### Calculated electron affinity and ionisation energy of films with (110) faces

For 19 films with (110) faces, the electron affinity and ionisation energy were calculated with r2SCAN, using VASP 6.6.1. The results are given in the table below. Structural relaxation was done in advance with PBEsol, and these calculations start from the relaxed structures.

\begin{tabular}{lrrrr}
\hline
crystal & crystal structure & film & electron affinity (eV) & ionisation energy (eV) \\
\hline
CaCl2(110) & fluorite & 9.4 Å & 1.4 & 6.614 \\
BaZnF4(110) & Cmc2\_1 & 4.0 Å & 1.5 & 7.162 \\
CaH2(110) & fluorite & 17.1 Å & 2.1 & 2.955 \\
Y2Sc3N5(110) & I4/mmm & 4.7 Å & 2.2 & 3.086 \\
AlN(110) & zinc blende & 10.8 Å & 2.7 & 5.814 \\
SiC(110) & zinc blende & 7.7 Å, H-capped & 2.9 & 5.331 \\
NaAgO(110) & half-Heusler & 9.9 Å & 3.3 & 3.345 \\
Na3Bi(110) & Fm-3m & 13.4 Å & 3.4 & 3.474 \\
PbSnS2(110) & P4/mmm & 14.6 Å & 3.5 & 3.558 \\
GeSn(110) & zinc blende & 6.5 Å, H-capped & 3.5 & 4.754 \\
CdTe(110) & zinc blende & 11.4 Å & 3.7 & 5.470 \\
NbP(110) & I4\_1md & 12.9 Å & 3.8 & 3.863 \\
NbAs(110) & I4\_1md & 8.5 Å & 4.0 & 4.045 \\
PbS(110) & rock salt & 10.4 Å & 4.2 & 4.295 \\
TiO2(110) & I4\_1/amd & 6.7 Å & 4.2 & 6.812 \\
MgGeAs2(110) & I-42d & 4.2 Å & 4.3 & 5.614 \\
GeSe2(110) & I-42d & 6.1 Å & 4.3 & 5.911 \\
CdGeP2(110) & I-42d & 10.1 Å & 4.5 & 5.589 \\
AlP(110) & – & 10 Å, P at the surface & 4.7 & 6.009 \\
\hline
\end{tabular}

At the upper end of the electron affinity values is AlP(110), with 4.7 eV. At the lower end is CaCl2(110), with 1.4 eV. There is no clear connection between the ionisation energy and the electron affinity of these crystals.